For 12 crystals that contain vanadium, the density and formation energy given here were computed at the PBE level using CP2K.

| crystal | structure | density (g/cm³) | formation energy (eV/atom) |
|---|---|---|---|
| NbVW2Si4Ge4 | Pmma | 8.617 | -0.18 |
| VPbN2 | R-3m | 8.945 | 0.00 |
| VW3Si8 | C2/m | 8.499 | -0.32 |
| VAlS4 | Cmmm | 3.099 | -0.76 |
| Ti2V2SiGe3 | Fmm2 | 6.062 | -0.31 |
| ZrTaVSi6 | P2 | 6.160 | -0.48 |
| V2InTlO6 | R-3 | 3.462 | -1.59 |
| HfTi2V2N5 | R3m | 7.639 | -1.48 |
| NbVMo2O8 | Cmm2 | 5.785 | -2.14 |
| VWCS | R3m | 9.356 | -0.38 |
| Ca2VGaO6 | P2_1/c | 4.383 | -2.47 |
| Nb3V3Ru2 | R3m | 8.669 | -0.21 |

The formation energy is highest for VPbN2 and lowest for Ca2VGaO6, with values of 0.00 eV/atom and -2.47 eV/atom respectively. In general, the formation energy rises with the density, though not in every case. One departure concerns NbVMo2O8 and VAlS4. The density is 5.785 g/cm³ for NbVMo2O8 and 3.099 g/cm³ for VAlS4, while the formation energy is -2.14 eV/atom and -0.76 eV/atom respectively, so the formation energy of NbVMo2O8 is lower despite the higher density. A mean formation energy of -2.07 eV/atom is found for the 3 crystals that contain oxygen, against -0.46 eV/atom for all other entries.